**A table of volume per atom, degree of spin polarisation near the Fermi level and maximum atomic spin moment for crystals of three elements**

To get a feel for how such data can be read, we start from a table of 11 crystals of three elements. Their volume per atom, degree of spin polarisation near the Fermi level and maximum atomic spin moment were calculated with PBEsol in VASP. The mean atomic mass in the table is not a result of the calculations. It follows directly from the chemical formula.

```
crystal            volume per atom (Å³)  degree of spin polarisation (%)  mean atomic mass (u)  max. spin moment of an atom (μB)
VFe2Si (Heusler)                 10.744                            79.72                  47.7                             0.443
InCoAu (P6_3/mmc)                15.663                            45.55                 123.6                             0.728
TiBO3 (R-3c)                      9.240                            99.99                  21.3                             0.902
FeMoB (P-62m)                    10.142                             4.87                  54.2                             1.123
CoCu3Ag (I4mm)                   12.283                            59.78                  71.5                             1.571
Pr3InN (Pm-3m)                   22.832                            87.82                 110.3                             1.982
Nb2FePt3 (R-3m)                  15.401                            16.97                 137.8                             2.291
TaCrTe4 (Cmmm)                   26.686                            23.19                 123.9                             2.588
Nd2BiO2 (I4/mmm)                 21.032                            93.48                 105.9                             2.896
FeNiPd2 (P2/m)                   12.984                            70.20                  81.8                             3.019
NdAu2Si2 (I4/mmm)                18.544                            76.35                 118.9                             3.065
```

There is a clear trend between the mean atomic mass and the volume per atom. On the whole, the crystals with a higher mean atomic mass also show a larger volume per atom. The comparison of Nb2FePt3 with Pr3InN goes against the trend. Although Nb2FePt3 has the higher mean atomic mass of the two, 137.8 u rather than 110.3 u, its volume per atom is smaller: 15.401 Å³ against 22.832 Å³.

Likewise, InCoAu and Nd2BiO2 do not follow the pattern. With 123.6 u, InCoAu has the higher mean atomic mass, compared with 105.9 u for Nd2BiO2, and yet the volume per atom of InCoAu, which is 15.663 Å³, is smaller than that of Nd2BiO2, which is 21.032 Å³. Reading down the column, we find that the volume per atom is largest for TaCrTe4, at 26.686 Å³, and smallest for TiBO3, at 9.240 Å³. Two crystals can be alike in one property and quite different in another. InCoAu and TaCrTe4 have nearly the same mean atomic mass, 123.6 u and 123.9 u, but their volume per atom differs clearly, at 15.663 Å³ and 26.686 Å³.